# Calculated minimum optical phonon frequency, volume per atom, maximum zone-centre phonon frequency without LO shift and density of crystals that contain platinum

The table below holds 7 crystals that contain platinum. Its columns give the minimum optical phonon frequency, volume per atom, maximum zone-centre phonon frequency without LO shift and density. The values come from calculations with EAM in LAMMPS.

```
crystal             min. optical phonon at Γ (cm⁻¹)  volume per atom (Å³)  max. phonon at Γ, no LO shift (cm⁻¹)  density (g/cm³)
Cu3AgPt2 (Amm2)                                 101                 13.28                                   232             14.4
CoNi2Pt (P2/m)                                   98                 11.62                                   289             13.3
Fe2Ni3PdPt2 (Pmm2)                               93                 12.34                                   265             13.2
FePd3Pt4 (P-4m2)                                 88                 14.35                                   216             16.7
CoNi9Pt2 (P4/mmm)                                79                 11.26                                   305             12.0
Fe3Ni7Pt2 (Pmmm)                                 77                 11.39                                   300             11.8
PdPt2 (P-3m1)                                    65                 14.86                                   177             18.5
```

The volume per atom and the density tend to go together. A larger volume per atom mostly comes with a higher density. An exception appears with Fe2Ni3PdPt2 and CoNi2Pt. Of the two, Fe2Ni3PdPt2 has the larger volume per atom: 12.34 Å³ versus 11.62 Å³. Its density, however, is lower: 13.2 g/cm³ versus 13.3 g/cm³. The density of a crystal follows from two numbers. One is the mean atomic mass, in u. The other is the volume per atom, in Å³. Their ratio, times 1.6605, gives g/cm³. Of all crystals in the table, PdPt2 has the highest density, at 18.5 g/cm³. The lowest density belongs to Fe3Ni7Pt2, at 11.8 g/cm³.